**Table of distance to the site's neighbours and change in volume per atom for point defects in crystals that contain tungsten**

This table gives calculated distance to the site's neighbours and change in volume per atom for 13 point defects in crystals that contain tungsten. The calculations used PET-OMat-S and were run in UPET.

```
crystal,crystal structure,defect,mean distance to neighbours (Å),change in volume (%)
WB2,P6_3/mmc,12.5% Ga,2.1731,11.84
W2As3,C2/m,8.33% Si,2.5528,-0.79
W,bcc,6.25% Nb,2.7773,0.69
WMoO6,Pc,4.17% Cl,2.4568,2.78
NbWCN,P3m1,11.1% Ta,2.2392,-0.08
Al5CuWMo,P4/mmm,"Mn-doped, cell of 32 atoms",2.6593,-1.02
WPb2O5,C2/m,"V-doped, cell of 32 atoms",1.7540,-2.02
CaWO4,I4_1/a,12.5% Ba,2.6842,3.50
WP2,Cmc2_1,"Te-doped, cell of 36 atoms",2.4158,2.05
Ta3Cr3W2N4,P4mm,25% C,2.1874,0.69
TaCo4W,P-6m2,12.5% Fe,2.3657,0.24
Ti3Al2W3C4,P-3m1,16.7% Zr,2.3194,2.27
Re2WO9,P4/mmm,11.1% N,1.9366,2.79
```

Within this set, the change in volume per atom does not follow the distance to the site's neighbours in any recognizable way. Values of the change in volume per atom extend from 11.84 % in the case of WB2 with 12.5% Ga to −2.02 % in the case of V-doped WPb2O5.